We ran PBEsol calculations in the unnamed plane-wave code on 7 crystals of four elements, and what you see in the table are the resulting band gap, effective electron mass and density. The mean atomic mass isn't something we calculated. It follows directly from the formula.

| crystal | mean atomic mass (u) | band gap (eV) | electron mass (mₑ) | density (g/cm³) |
|---|---|---|---|---|
| ScGaB2O6 (R-3) | 23.2 | 4.476 | 1.64 | 4.17 |
| CaZrAl2O6 (R32) | 28.1 | 3.743 | 1.70 | 4.77 |
| ZrAl2PbO6 (R32) | 44.8 | 2.123 | 1.31 | 7.15 |
| Ca2Hf2S3O3 (Fmm2) | 58.1 | 1.561 | 0.43 | 5.56 |
| Ca2Zr2S3O3 (Fmm2) | 40.7 | 1.295 | 0.45 | 3.83 |
| Ca2Ti2S3O3 (Fmm2) | 32.0 | 0.438 | 0.39 | 3.41 |
| ZnSiSbAs (I2_12_12_1) | 72.5 | 0.312 | 0.05 | 5.00 |

For effective electron mass, the two ends are CaZrAl2O6 at 1.70 mₑ and ZnSiSbAs at 0.05 mₑ. If you sort by effective electron mass, you'll see that the band gap mostly goes up along with it, so a larger effective electron mass tends to come with a larger band gap.

If you compare CaZrAl2O6 with ScGaB2O6, it goes against the trend. CaZrAl2O6 has the larger effective electron mass (1.70 mₑ against 1.64 mₑ), and still its band gap (3.743 eV) is smaller than that of ScGaB2O6 (4.476 eV). Take Ca2Ti2S3O3 0.39 mₑ, Ca2Zr2S3O3 0.45 mₑ, Ca2Hf2S3O3 0.43 mₑ. Only one element changes, down the group, and the effective electron mass shows no steady rise or fall. Averaged over the 3 crystals that contain sulfur, the effective electron mass is 0.42 mₑ, while the others come to 1.18 mₑ.